The following table contains calculated volume per atom and density for 14 crystals of two elements. The calculations used RPBE as implemented in VASP. Values of the mean atomic mass were not calculated but follow from the composition stated in the formula.

```
crystal     structure  mean atomic mass (u)  volume per atom (Å³)  density (g/cm³)
TaC         rock salt                 96.48                 11.37             14.1
BeAu        rock salt                102.99                 14.68             11.7
YHg         CsCl type                144.75                 26.73              9.0
PdTe        NiAs type                117.01                 22.61              8.6
PbSe        CsCl type                143.09                 28.14              8.4
PbTe        CsCl type                167.40                 33.30              8.3
SnTe3           Fm-3m                125.38                 29.85              7.0
AgO              Cccm                 61.93                 15.71              6.5
GaN          wurtzite                 41.87                 12.03              5.8
CdSe         wurtzite                 95.69                 31.18              5.1
CdS          wurtzite                 72.23                 27.23              4.4
ScAl        CsCl type                 35.97                 19.84              3.0
Li2Se    antifluorite                 30.95                 18.73              2.7
Be2C     antifluorite                 10.01                  6.90              2.4
```

The density and the mean atomic mass tend to increase together across the table. TaC and PbTe are one exception. TaC has the higher density of the two, 14.1 g/cm³ compared with 8.3 g/cm³, while its mean atomic mass, 96.48 u, is lower than that of PbTe, 167.40 u.

Although its atoms are heavier, PbTe is the less dense of the two because they occupy more space, with a volume per atom of 33.30 Å³ against 11.37 Å³ for TaC. The highest and lowest values of the density are those of TaC (14.1 g/cm³) and Be2C (2.4 g/cm³).